## The change in volume per atom and distance to the site's neighbours of point defects in crystals that contain cadmium

For 6 point defects in crystals that contain cadmium, we collect here the change in volume per atom and distance to the site's neighbours as calculated with RPBE using SIESTA.

```
crystal	crystal structure	defect	change in volume (%)	mean distance to neighbours (Å)
BaCaCd4Sb4	P2/m	12.5% Ga	0.094	3.142
CdHgTeS	Pmm2	12.5% Au, +2% biaxial strain in the (001) plane	-0.804	2.694
CdS	Imm2	In-doped, −1% biaxial strain in the (110) plane, cell of 32 atoms	1.122	2.590
SrCd	CsCl type	6.25% In	0.668	3.519
Cd2HgSeS2	P3m1	In-doped, cell of 24 atoms	1.297	2.672
ZnCd5Se5S	Cm	20% Au	-1.528	2.670
```

The largest distance to the site's neighbours in the table belongs to SrCd with 6.25% In (3.519 Å), and the smallest to In-doped CdS (2.590 Å). Within this table, the change in volume per atom and the distance to the site's neighbours show no clear relation to each other.